### Minimum optical phonon frequency, Poisson's ratio and bulk modulus calculated for crystals that contain barium

Listed below are the minimum optical phonon frequency, Poisson's ratio and bulk modulus of 10 crystals that contain barium. The values were calculated with MACE at the MACE-MPA-0 level.

```
crystal                    min. optical phonon at Γ (cm⁻¹)  Poisson's ratio  bulk modulus (GPa)
Ba4Se3O (Pm-3m)                                    -141.46           0.2503                  42
BaSrSb4O12 (P2/m)                                    63.64           0.2784                  85
BaRuO3 (cubic perovskite)                           124.39           0.3294                 158
Ba2AlRuO6 (Fm-3m)                                   126.28           0.2802                 148
BaCaRu2O6 (P4/mmm)                                  -98.84           0.3673                 168
Ba4CaSn5O15 (P4/mmm)                               -127.00           0.2508                 137
KBa2Ta3O9 (P-3m1)                                    93.40           0.2834                 167
Ba2LiBrO6 (Fm-3m)                                   125.00           0.2792                  84
Ba10Al10InSb (Pmm2)                                  32.97           0.2498                  30
PaBa2SmO6 (Fm-3m)                                  -152.37           0.2883                 117
```

Among the crystals listed, BaCaRu2O6 exhibits the highest bulk modulus, at 168 GPa, while Ba10Al10InSb exhibits the lowest, at 30 GPa. In most cases, the bulk modulus is higher where the Poisson's ratio is higher. This tendency is not followed by Ba2LiBrO6 and Ba4CaSn5O15. Although the Poisson's ratio of Ba2LiBrO6 is higher (0.2792 against 0.2508), its bulk modulus of 84 GPa is lower than the 137 GPa of Ba4CaSn5O15. A close match in Poisson's ratio between Ba4Se3O (0.2503) and Ba4CaSn5O15 (0.2508) is not reflected in the bulk modulus, which amounts to 42 GPa and 137 GPa, respectively. A negative frequency in the table is to be read as an imaginary one, and it signifies that the structure is unstable in this form. The synthesisability of these crystals is not addressed by calculations of this type, and a number of them are purely hypothetical.